### Table: maximum atomic spin moments of crystals that contain tellurium

The following table covers 9 crystals that contain tellurium. It shows their calculated maximum atomic spin moments, obtained with LDA (VWN) in FLEUR MaX-R8.1. A different method, PBEsol, was used to relax the structures first. Unlike the other columns, the mean atomic mass was not computed. It is simply read off from the formula.

```
crystal             max. spin moment of an atom (μB)  mean atomic mass (u)
Sr2NiTeO6 (I4/m)                               1.524                  45.8
Mn2Te3 (R-3c)                                  2.335                  98.5
VAgTe2 (R-3m)                                  1.962                 103.5
MnCdTe2 (Cm)                                   4.094                 105.6
Eu2TeS (P4/mmm)                                6.772                 115.9
Eu4Te2SeS (P4/mmm)                             6.790                 121.8
Eu2TeSe (P4/mmm)                               6.780                 127.6
TbTe (rock salt)                               5.598                 143.3
GdLuTe2 (R-3m)                                 6.795                 146.9
```

The largest maximum atomic spin moment in this set belongs to GdLuTe2, and the smallest maximum atomic spin moment belongs to Sr2NiTeO6. Their values are 6.795 μB and 1.524 μB. Most crystals with a larger maximum atomic spin moment also have a higher mean atomic mass. This is a tendency, not a strict rule. Eu4Te2SeS and TbTe go against this tendency. Eu4Te2SeS has the larger maximum atomic spin moment of the two (6.790 μB and 5.598 μB), but its mean atomic mass of 121.8 u is lower than that of TbTe, which is 143.3 u. The 3 crystals that contain europium have a mean maximum atomic spin moment of 6.781 μB. For the rest, the mean is 3.718 μB.